Overview of the density of states near the Fermi level, volume per atom and maximum zone-centre phonon frequency without LO shift of crystals of three elements

I computed the density of states near the Fermi level, volume per atom and maximum zone-centre phonon frequency without LO shift of 7 crystals of three elements at the PBEsol level with CP2K, and the table below summarizes the values.

| crystal | DOS within 0.2 eV of the Fermi level (states/eV per atom) | volume per atom (Å³) | max. phonon at Γ, no LO shift (cm⁻¹) |
|---|---|---|---|
| BaCdPb2 (Amm2) | 0.4 | 37.34 | 109 |
| RbIn3Se2 (P6/mmm) | 0.3 | 28.73 | 146 |
| ZnAuAs (half-Heusler) | 0.3 | 19.20 | 110 |
| ScIrSb (P-62m) | 0.6 | 19.07 | 254 |
| NbCoSb (half-Heusler) | 1.5 | 17.56 | 230 |
| NbSiP (P4/nmm) | 0.2 | 15.03 | 467 |
| TiMo2N3 (P-6m2) | 0.4 | 9.78 | 587 |

The lowest maximum zone-centre phonon frequency without LO shift in this set is that of BaCdPb2 (109 cm⁻¹), and the highest is that of TiMo2N3 (587 cm⁻¹). The volume per atom and the maximum zone-centre phonon frequency without LO shift mostly move in opposite directions in this table: a larger volume per atom usually goes with a lower maximum zone-centre phonon frequency without LO shift. The tendency does not hold for RbIn3Se2 and ZnAuAs. The volume per atom of RbIn3Se2 is larger (28.73 Å³, against 19.20 Å³ for ZnAuAs). Its maximum zone-centre phonon frequency without LO shift is higher (146 cm⁻¹, against 110 cm⁻¹).